Listed are 11 crystals that contain magnesium together with their band gap and effective electron mass. The numbers come from calculations with PBEsol, run in SIESTA. Structures were relaxed with r2SCAN first, and the properties were then calculated on those fixed structures with a different method. No calculation is behind the mean atomic mass. It is fixed by the composition given in the formula.

| crystal | structure | mean atomic mass (u) | band gap (eV) | electron mass (mₑ) |
|---|---|---|---|---|
| NaMgBO3 | C2/c | 18 | 3.81 | 0.460 |
| Mg2VO3 | Immm | 25 | 1.00 | 0.366 |
| Mg5Zn2O7 | C2/m | 26 | 3.04 | 0.306 |
| MgScGaO4 | R3m | 29 | 3.21 | 0.411 |
| MgZn4O5 | C2/m | 37 | 1.52 | 0.218 |
| MgSiGeSnN4 | Pm | 37 | 0.85 | 0.522 |
| Mg4Cd3O7 | C2/m | 39 | 0.97 | 0.225 |
| Mg2GaAgS4 | Pmn2_1 | 44 | 2.31 | 0.206 |
| Mg4Ga2Ag2Se3S5 | P1 | 53 | 1.89 | 0.179 |
| Mg2GaAgSe2S2 | Pmn2_1 | 56 | 1.90 | 0.170 |
| Mg2GaAgSe4 | Pmn2_1 | 68 | 1.56 | 0.140 |

As a rough rule in this set, the higher the mean atomic mass, the smaller the effective electron mass, with some pairs breaking the pattern. Compare MgSiGeSnN4 with Mg2VO3. The mean atomic mass is 37 u for MgSiGeSnN4 and 25 u for Mg2VO3, so MgSiGeSnN4 has the higher mean atomic mass. Even so, its effective electron mass is larger: 0.522 mₑ against 0.366 mₑ. At 0.522 mₑ, MgSiGeSnN4 tops the table in effective electron mass, while Mg2GaAgSe4 sits at the bottom with 0.140 mₑ. Among these crystals, 4 contain silver. Their mean effective electron mass is 0.174 mₑ, while the rest have a mean effective electron mass of 0.358 mₑ.